# Calculated values of work function, density of states near the Fermi level and mean nearest-neighbour distance across films with (110) faces

Below we give the work function, density of states near the Fermi level and mean nearest-neighbour distance for 14 films with (110) faces, as calculated with r2SCAN in the unnamed code.

```
crystal	crystal structure	film	work function (eV)	DOS within 0.2 eV of the Fermi level (states/eV per atom)	mean nearest-neighbour distance (Å)
ScAl2GaP4(110)	P4/mmm	5.2 Å	4.76	0.2	2.45
RuSi(110)	CsCl type	12.3 Å	4.98	0.3	2.47
ZrC(110)	rock salt	11.6 Å	3.44	0.3	2.28
Y4TaN5(110)	I4	10.5 Å	2.58	0.4	2.21
TiTaSi3Ge(110)	–	8 Å, Ge at the surface	4.25	0.5	2.51
SrZn2Ag(110)	P4/mmm	12.1 Å	2.92	0.5	2.81
Sc2CN(110)	P4/mmm	6.9 Å	4.22	0.5	2.24
AlCo(110)	CsCl type	8.0 Å	4.93	0.6	2.41
Sc5GeTe4(110)	I4/m	12.9 Å	3.25	0.6	2.76
Mo(110)	bcc	15.5 Å	4.57	0.7	2.68
Ti(110)	fcc	4.3 Å	3.34	0.9	2.73
In3W2(110)	–	13 Å, W at the surface	5.17	1.0	2.86
Ta8Au(110)	I4/mmm	6.8 Å	4.74	1.2	2.80
MgSc(110)	CsCl type	12.6 Å	3.87	1.3	3.08
```

A larger mean nearest-neighbour distance mostly goes with a higher density of states near the Fermi level in this set. The trend does not hold for SrZn2Ag(110) and Mo(110). Although the mean nearest-neighbour distance of SrZn2Ag(110) is larger (2.81 Å against 2.68 Å), its density of states near the Fermi level is lower (0.5 states/eV per atom against 0.7 states/eV per atom). Of all entries, MgSc(110) shows the largest mean nearest-neighbour distance, at 3.08 Å, while Y4TaN5(110) shows the smallest mean nearest-neighbour distance, at 2.21 Å.